## Data set: Young's modulus, Poisson's ratio, transverse speed of sound and bulk modulus of crystals of four elements

This data set contains 9 crystals of four elements. For each, UPET with PET-OMat-S provides the calculated Young's modulus, Poisson's ratio, transverse speed of sound and bulk modulus.

```
crystal,structure,Young's modulus (GPa),Poisson's ratio,transverse speed of sound (km/s),bulk modulus (GPa)
Zn2CdCuO4,Amm2,54,0.411,1.86,100
Co2NiRuSi8,Cmmm,120,0.374,2.93,160
Co2NiPtSi4,Pmm2,164,0.354,2.73,187
Cd6Te2SeS3,P31m,39,0.353,1.67,44
Mg6TeSe4S,P3m1,41,0.342,2.20,43
MnFe9PdPt,Pm,148,0.335,2.41,150
Fe3CoAg4Pt4,Pmm2,146,0.328,2.05,141
Zr2CrMo5N8,P2/m,428,0.249,4.56,284
Fe4SbAs3S4,P1,247,0.230,3.95,152
```

As a rule, though not without exceptions, the Young's modulus is higher where the bulk modulus is higher. Compare Co2NiRuSi8 with MnFe9PdPt: Co2NiRuSi8 has a higher bulk modulus (160 GPa against 150 GPa), and still its Young's modulus is lower (120 GPa against 148 GPa). For the 3 crystals that contain sulfur, the bulk modulus averages 80 GPa, compared with 170 GPa for the rest.